Calculated density and lattice parameter a for crystals with the zinc-blende structure

Calculations with LDA in ABINIT 10.8.3 give the density and lattice parameter a of the 13 crystals with the zinc-blende structure shown in the table. The mean atomic mass is not a result of the calculations. It follows directly from the chemical formula.

\begin{tabular}{lrrr}
\hline
crystal & density (g/cm³) & a (Å) & mean atomic mass (u) \\
\hline
TaN & 12.7 & 4.673 & 97.48 \\
GaSb & 5.8 & 6.046 & 95.74 \\
AgBr & 5.7 & 6.029 & 93.89 \\
AgSe & 6.4 & 5.773 & 93.42 \\
BaO & 5.2 & 5.822 & 76.66 \\
AgS & 5.5 & 5.522 & 69.97 \\
SnC & 6.9 & 5.000 & 65.36 \\
GaP & 4.3 & 5.387 & 50.35 \\
AlP & 2.4 & 5.427 & 28.98 \\
LiCl & 1.9 & 5.324 & 21.20 \\
BeS & 2.5 & 4.796 & 20.54 \\
SiC & 3.3 & 4.326 & 20.05 \\
BN & 3.6 & 3.582 & 12.41 \\
\hline
\end{tabular}

Of all entries, GaSb has the largest lattice parameter a (6.046 Å) and BN the smallest (3.582 Å). In general, the larger the lattice parameter a, the higher the mean atomic mass, although the trend is not strict. Compare AgS and TaN: the lattice parameter a is 5.522 Å for AgS and 4.673 Å for TaN, so AgS has the larger lattice parameter a. Its mean atomic mass, however, is lower: 69.97 u against 97.48 u.